The density, density of states near the Fermi level, formation energy and volume per atom of crystals of two elements

For 14 crystals of two elements, we calculated the density, density of states near the Fermi level, formation energy and volume per atom with rSCAN, using VASP. The results are collected in the table that follows.

| crystal | density (g/cm³) | DOS within 0.2 eV of the Fermi level (states/eV per atom) | formation energy (eV/atom) | volume per atom (Å³) |
|---|---|---|---|---|
| Mg3Sn (Cu3Au type) | 3.60 | 0.4 | -0.13 | 22.1 |
| TaN (WC type) | 15.02 | 0.0 | -1.37 | 10.8 |
| FeCo (Pmm2) | 8.46 | 0.6 | -0.12 | 11.3 |
| WC (WC type) | 15.59 | 0.1 | -0.23 | 10.4 |
| WN (WC type) | 16.08 | 0.5 | -0.20 | 10.2 |
| Mg3Bi (Cu3Au type) | 4.86 | 0.4 | -0.11 | 24.1 |
| W2Mo (I4/mmm) | 16.37 | 0.5 | 0.00 | 15.7 |
| FeCo (CsCl type) | 8.39 | 0.4 | -0.22 | 11.4 |
| PdTe (rock salt) | 8.98 | 0.6 | -0.27 | 21.6 |
| ZrC (NiAs type) | 6.24 | 0.3 | -0.50 | 13.7 |
| AlCu3 (P4/mmm) | 7.46 | 0.3 | -0.18 | 12.1 |
| Mg3Sb (Cu3Au type) | 3.61 | 0.4 | -0.19 | 22.4 |
| GaPd2 (P-62m) | 10.63 | 0.4 | -0.61 | 14.7 |
| GeSn (Imm2) | 5.48 | 0.1 | 0.06 | 29.0 |

The density and the volume per atom are broadly linked in an inverse way, in that crystals with a higher density mostly show a smaller volume per atom. Compare W2Mo and FeCo (Pmm2): the density is higher for W2Mo (16.37 g/cm³, against 8.46 g/cm³), while the volume per atom is larger (15.7 Å³, against 11.3 Å³). Why is W2Mo denser than FeCo (Pmm2) despite its larger volume per atom? The difference in average atomic mass, 155 u against 57 u, accounts for it fully. The volume per atom ranges from 10.2 Å³ for WN up to 29.0 Å³ for GeSn.